### Values of net spin moment per atom and Fermi velocity across crystals of two elements

The table lists the net spin moment per atom and Fermi velocity of 6 crystals of two elements, calculated with WC in Quantum ESPRESSO. These calculations start from structures relaxed with PBE.

| crystal | structure | net moment per atom (μB) | mean Fermi velocity (×10⁵ m/s) |
|---|---|---|---|
| FeO | P4_2/mmc | 1.10 | 1.73 |
| MnCo3 | P-6m2 | 0.91 | 2.66 |
| Co3Ru | P-6m2 | 1.14 | 2.84 |
| NbMn | Cmmm | 0.35 | 3.77 |
| MnW | Cmmm | 0.67 | 4.56 |
| FePt | P4/mmm | 1.66 | 5.01 |

Across these crystals, the Fermi velocity does not follow the net spin moment per atom in any evident way. Among these crystals, the Fermi velocity of FePt is highest, at 5.01 ×10⁵ m/s. That of FeO is lowest, at 1.73 ×10⁵ m/s.